This page lists the density, shortest interatomic distance and bulk modulus of 7 crystals that contain tantalum. I calculated all values with PBEsol in the unnamed code.

```
crystal           density (g/cm³)  shortest distance (Å)  bulk modulus (GPa)
TaO2F (P4_2/mmc)              6.4                  1.927                 193
TaP (P-6m2)                  11.4                  2.518                 210
TaP (I4_1md)                 11.4                  2.509                 218
TaRu (P4/mmm)                15.1                  2.728                 275
Ta2N (P-3m1)                 16.1                  2.145                 288
TaN (P6/mmm)                 14.3                  2.090                 300
TaC (rock salt)              14.6                  2.220                 344
```

Sorting by bulk modulus puts the crystals roughly, but not exactly, in order of rising density. One case against the trend: for TaN the bulk modulus is 300 GPa and the density is 14.3 g/cm³, for TaRu the bulk modulus is 275 GPa and the density is 15.1 g/cm³. The higher bulk modulus here comes with the lower density.

I also found TaC and Ta2N going against it. With 344 GPa against 288 GPa, TaC has a higher bulk modulus than Ta2N, while its density of 14.6 g/cm³ is lower than that of Ta2N, which is 16.1 g/cm³. Of all entries, Ta2N has the highest density, at 16.1 g/cm³, and TaO2F has the lowest, at 6.4 g/cm³.